The following values of densities of states near the Fermi level were obtained from PBE calculations in GPAW for 11 crystals of four elements. All calculations use crystal structures that had previously been relaxed with PBEsol. The mean atomic masses are obtained from the formulas, not from the calculations.

| crystal | DOS within 0.2 eV of the Fermi level (states/eV per atom) | mean atomic mass (u) |
|---|---|---|
| CoNiSiS4 (Cm) | 0.5 | 39.1 |
| Li2NbOsO6 (R-3) | 0.4 | 39.3 |
| TaSi3SnC3 (P3m1) | 0.5 | 52.5 |
| Li2BiSbS6 (R-3) | 0.6 | 53.7 |
| CsLaTi2S6 (P-6m2) | 0.3 | 56.0 |
| ZrHfTiN3 (P3m1) | 0.3 | 59.9 |
| Fe5CoNiPt (P4/mmm) | 1.0 | 74.0 |
| Hf3VC2N2 (P3m1) | 0.7 | 79.8 |
| Lu2CoIrC2 (Pmmm) | 0.5 | 104.2 |
| Ni2Pt2WMo3 (Pmm2) | 0.8 | 122.4 |
| CdPbTeSe (Amm2) | 0.1 | 131.5 |

In this set of crystals, the mean atomic mass does not follow the density of states near the Fermi level in any recognizable way. Among the crystals listed, 3 contain nickel. Their mean density of states near the Fermi level is 0.8 states/eV per atom, compared with 0.4 states/eV per atom for the rest. The density of states near the Fermi level ranges from 0.1 states/eV per atom for CdPbTeSe to 1.0 states/eV per atom for Fe5CoNiPt.